**Table of ionisation energy, band gap and electron affinity for sheets that contain tellurium**

The table lists the ionisation energy, band gap and electron affinity of 11 sheets that contain tellurium, calculated with PBE in Quantum ESPRESSO. Structural relaxation preceded these calculations and used PBEsol.

| crystal | ionisation energy (eV) | band gap (eV) | electron affinity (eV) |
|---|---|---|---|
| Bi4Te3S3 | 5.46 | 0.48 | 5.0 |
| InTe | 5.46 | 1.73 | 3.7 |
| PdPtTe2S2 | 4.93 | 1.12 | 3.8 |
| MoTeSe | 4.96 | 1.21 | 3.7 |
| SnBi2Te4 | 5.02 | 0.76 | 4.3 |
| BiSb3Te6 | 5.02 | 0.78 | 4.2 |
| WMoTe2Se2 | 4.84 | 1.32 | 3.5 |
| SrBi2Te4 | 5.55 | 1.23 | 4.3 |
| BiSbTe3 | 5.11 | 0.80 | 4.3 |
| WMoTeSe3 | 4.98 | 1.43 | 3.6 |
| PbBi2Te4 | 5.36 | 1.06 | 4.3 |

Crystals with a larger electron affinity tend to have a smaller band gap, though not in every case. SrBi2Te4 has a larger electron affinity than BiSb3Te6 (4.3 eV against 4.2 eV). Its band gap, at 1.23 eV, is nevertheless larger than the 0.78 eV of BiSb3Te6. The largest band gap is found for InTe and the smallest for Bi4Te3S3, with 1.73 eV and 0.48 eV. A mean band gap of 0.85 eV holds for the 6 crystals that contain bismuth, and one of 1.36 eV for the others.